This table gives calculated values of the minimum direct gap and electron affinity for 9 films that contain indium. All values come from HSEsol calculations run in the unnamed plane-wave code. Before these calculations, the structures had been relaxed with another method, PBEsol.

```json
[
  {"crystal": "InN(10-10)", "crystal structure": "wurtzite", "film": "9.2 Å", "minimum direct gap (eV)": 1.0, "electron affinity (eV)": 4.7},
  {"crystal": "In2TlP3(11-20)", "crystal structure": "P3m1", "film": "6.3 Å", "minimum direct gap (eV)": 1.5, "electron affinity (eV)": 4.4},
  {"crystal": "Al3InSb3As(11-20)", "crystal structure": "R3m", "film": "13.0 Å", "minimum direct gap (eV)": 0.8, "electron affinity (eV)": 4.3},
  {"crystal": "Al2GaInN4(100)", "crystal structure": "I-4", "film": "9.1 Å", "minimum direct gap (eV)": 1.2, "electron affinity (eV)": 4.2},
  {"crystal": "InAgO2(11-20)", "crystal structure": "R-3m", "film": "8.2 Å", "minimum direct gap (eV)": 1.7, "electron affinity (eV)": 4.1},
  {"crystal": "Ga2InAs3(100)", "crystal structure": "Imm2", "film": "10.2 Å", "minimum direct gap (eV)": 1.6, "electron affinity (eV)": 3.9},
  {"crystal": "AlInSbAs(11-20)", "crystal structure": "P3m1", "film": "8.6 Å", "minimum direct gap (eV)": 1.8, "electron affinity (eV)": 3.7},
  {"crystal": "GaIn2Sb2As(100)", "crystal structure": "Imm2", "film": "8.8 Å", "minimum direct gap (eV)": 1.4, "electron affinity (eV)": 3.7},
  {"crystal": "Sc4InN5(110)", "crystal structure": "C2/m", "film": "12.1 Å", "minimum direct gap (eV)": 1.7, "electron affinity (eV)": 2.7}
]
```

With 4.7 eV, the electron affinity of InN(10-10) is the largest in this table. The electron affinity of Sc4InN5(110), 2.7 eV, is the smallest. As a tendency, a crystal with a larger minimum direct gap has a smaller electron affinity. InAgO2(11-20) and GaIn2Sb2As(100) go against this tendency. The minimum direct gap is 1.7 eV for InAgO2(11-20) and 1.4 eV for GaIn2Sb2As(100), so it is larger for InAgO2(11-20), but the electron affinity of InAgO2(11-20) is larger: 4.1 eV compared with 3.7 eV. Comparing In2TlP3(11-20) with Al2GaInN4(100) gives another case of this kind. Of the two, In2TlP3(11-20) has the larger minimum direct gap (1.5 eV, compared with 1.2 eV), yet its electron affinity (4.4 eV) is larger than that of Al2GaInN4(100) (4.2 eV).